For 17 point defects in crystals that contain arsenic, the table gives the change in volume per atom and distance to the site's neighbours as calculated with PBEsol. The calculations were run in GPAW.

```
crystal	crystal structure	defect	change in volume (%)	mean distance to neighbours (Å)
AlAs	wurtzite	12.5% Ge	0.87	2.5238
In3As2P	P3m1	Si-doped, cell of 24 atoms	0.25	2.5647
Al5Ga3Sb4As4	P3m1	20% Be	-3.27	2.3883
AlIn5As3P3	P3m1	Mg-doped, cell of 36 atoms	-0.33	2.5232
Al3SbAs2	Imm2	Te-doped, cell of 30 atoms	-0.11	2.7255
GaAs	I-4m2	Cd-doped, −3% biaxial strain in the (001) plane, cell of 32 atoms	0.79	2.5379
Al5Ga2As7	C2	Si-doped, cell of 28 atoms	-0.04	2.4087
TaNbAs2	Imm2	20% Ti, +0.5% biaxial strain in the (001) plane	-0.16	2.5870
AlBAs2	P3m1	Ge-doped, cell of 36 atoms	-0.09	2.4043
Ga4In2SbAs5	P3m1	20% Si	-1.19	2.4451
GaAlAs2	P3m1	Ge-doped, −0.8% biaxial strain in the (0001) plane, cell of 36 atoms	0.31	2.4926
K2SnAs2S6	P-3	16.7% Cl	6.14	2.8220
Ga5SbAs4	R3m	Pb-doped, cell of 30 atoms	2.67	2.7351
Ga4Sb3As	I-42m	Se-doped, cell of 32 atoms	1.30	2.5887
B5As2P3	Imm2	16.7% S	-0.15	2.0069
Ga3SbAs2	Cm	5.56% Be	-1.81	2.3298
Ge3As4	I-43d	Al-doped, cell of 28 atoms	-1.57	2.4924
```

Looking at the distance to the site's neighbours column, K2SnAs2S6 with 16.7% Cl comes out on top with 2.8220 Å and B5As2P3 with 16.7% S at the bottom with 2.0069 Å. Across most of the table, the crystals with a larger change in volume per atom are also the ones with a larger distance to the site's neighbours. One exception is AlAs with 12.5% Ge compared with Te-doped Al3SbAs2: its change in volume per atom is larger, 0.87 % against −0.11 %, but its distance to the site's neighbours of 2.5238 Å is smaller than the 2.7255 Å of Te-doped Al3SbAs2. Ge-doped GaAlAs2 and TaNbAs2 with 20% Ti also depart from the tendency: the change in volume per atom is larger for Ge-doped GaAlAs2 (0.31 %) than for TaNbAs2 with 20% Ti (−0.16 %), whereas the distance to the site's neighbours is smaller for Ge-doped GaAlAs2 (2.4926 Å) than for TaNbAs2 with 20% Ti (2.5870 Å). Among the crystals, 3 contain phosphorus. Their mean distance to the site's neighbours is 2.3649 Å, compared with 2.5344 Å for the remaining ones.